Calculations with Quantum ESPRESSO 7.5 at the PBE+D3(BJ) level supply the formation energies of the 14 crystals that contain antimony assembled in the table. The column of mean atomic masses derives from the formulas and not from the calculations.

| crystal | mean atomic mass (u) | formation energy (eV/atom) |
|---|---|---|
| B7SbN8 (Imm2) | 19 | -0.31 |
| Bi2Sb2Te5Se (R3m) | 138 | -0.21 |
| SbSI (P2_1/m) | 94 | -0.51 |
| Sb4Te5Se (Cm) | 120 | -0.10 |
| Bi2Sb2Te3Se3 (Pm) | 128 | -0.25 |
| In2Sb2Te3Se3 (R3m) | 109 | -0.29 |
| BiSbBr2O2 (Imma) | 87 | -1.22 |
| BiSbSe3 (Cm) | 114 | -0.28 |
| BiSb3Te4S2 (R3m) | 115 | -0.19 |
| Sb6Te5Se (P3m1) | 121 | -0.13 |
| In2BiSbTe6 (Cm) | 133 | -0.20 |
| BiSbBr6 (R3) | 101 | -0.91 |
| AlSb (R-3m) | 74 | 0.19 |
| B7SbP8 (Imm2) | 28 | 0.45 |

Knowing the mean atomic mass of a crystal in this set says little about its formation energy, since the two vary without any evident pattern.